The table below covers 9 crystals of space group Pm-3m that contain bromine. For each one it gives the mean nearest-neighbour distance and band gap as I computed them with PBE in CP2K 2026.2.

| crystal | mean nearest-neighbour distance (Å) | band gap (eV) |
|---|---|---|
| GaBi3Br3 | 3.097 | 0.00 |
| La3GaBr3 | 3.082 | 0.00 |
| Na3BrO | 2.506 | 1.83 |
| Ba3CaBr8 | 3.234 | 3.82 |
| Rb4Br3Cl | 3.481 | 4.26 |
| K4Br3Cl | 3.316 | 4.42 |
| Na4BrCl3 | 2.911 | 4.58 |
| Li4Br3Cl | 2.713 | 5.13 |
| Li4BrCl3 | 2.633 | 5.74 |

In this set, the band gap and the mean nearest-neighbour distance don't seem to be connected in any obvious way. Of all the entries, Rb4Br3Cl comes out with the largest mean nearest-neighbour distance (3.481 Å), while the smallest mean nearest-neighbour distance belongs to Na3BrO (2.506 Å).